# Formation energy and transverse speed of sound for a set of crystals that contain cobalt

This table holds calculated formation energy and transverse speed of sound for 18 crystals that contain cobalt. The method is MACE-MPA-0, the program MACE.

| crystal | formation energy (eV/atom) | transverse speed of sound (km/s) |
|---|---|---|
| CoCu3Ag (Imm2) | 0.205 | 2.23 |
| Co3NiTe4 (P2/m) | -0.107 | 2.29 |
| CoNiRuSi6 (Imm2) | -0.398 | 2.47 |
| CoNi2Mo2 (I4mm) | 0.055 | 2.52 |
| MnCoPd2 (Pmmm) | -0.069 | 2.72 |
| CoCu2 (CdI2 type) | 0.104 | 2.73 |
| Co8BC3 (C2/m) | 0.068 | 2.73 |
| MnCoSb (I-4m2) | -0.142 | 2.76 |
| TiNb2Co7Mo3 (R3m) | -0.135 | 2.91 |
| NbCo6Ge6 (P6/mmm) | -0.224 | 3.00 |
| TaCo3Ru3Mo (P4mm) | -0.064 | 3.16 |
| Co3Tc (Cu3Au type) | 0.117 | 3.37 |
| Co3Rh (Cmmm) | 0.051 | 3.41 |
| CoNi3 (Cmmm) | 0.010 | 3.44 |
| MnCoNiRu (Pmmm) | 0.029 | 3.45 |
| Ti3Co3Si2Ge (P-62m) | -0.725 | 3.49 |
| CoNiRu2 (Pmmm) | 0.182 | 3.52 |
| TiAl2Co (P4/mmm) | -0.495 | 4.17 |

Here the transverse speed of sound says little about the formation energy. For Ti3Co3Si2Ge, transverse speed of sound 3.49 km/s and formation energy -0.725 eV/atom, for CoNiRu2, 3.52 km/s and 0.182 eV/atom: close in transverse speed of sound, clearly apart in formation energy.